**Computed volume per atom and maximum zone-centre phonon frequency without LO shift for a set of crystals that contain phosphorus**

We calculated the volume per atom and maximum zone-centre phonon frequency without LO shift of 10 crystals that contain phosphorus with MACE-MPA-0, using MACE 0.3.16, and collect the results in the table below.

| crystal | structure | volume per atom (Å³) | max. phonon at Γ, no LO shift (cm⁻¹) |
|---|---|---|---|
| SrCa2BiP | P4/mmm | 32.3 | 266.35 |
| In3AsP2 | Imm2 | 27.6 | 309.81 |
| TaCrP2 | P3m1 | 17.6 | 322.23 |
| Ta2Cu2P3Cl3 | Amm2 | 18.3 | 332.34 |
| LaAlAsP | P3m1 | 28.4 | 337.08 |
| GaTlP2 | R3m | 24.2 | 339.83 |
| WP | I4_1md | 14.2 | 385.05 |
| MgCoPCl | I-4m2 | 18.7 | 386.25 |
| OsAsP | Pmn2_1 | 16.0 | 407.69 |
| ScZn2PN4 | I-4 | 11.6 | 795.01 |

A higher maximum zone-centre phonon frequency without LO shift is, for most of the crystals, accompanied by a smaller volume per atom. For GaTlP2 and TaCrP2 the trend is reversed: GaTlP2 has the higher maximum zone-centre phonon frequency without LO shift of the two (339.83 cm⁻¹ against 322.23 cm⁻¹), while its volume per atom is larger (24.2 Å³ against 17.6 Å³). Values of the maximum zone-centre phonon frequency without LO shift span the interval between 266.35 cm⁻¹, found for SrCa2BiP, and 795.01 cm⁻¹, found for ScZn2PN4.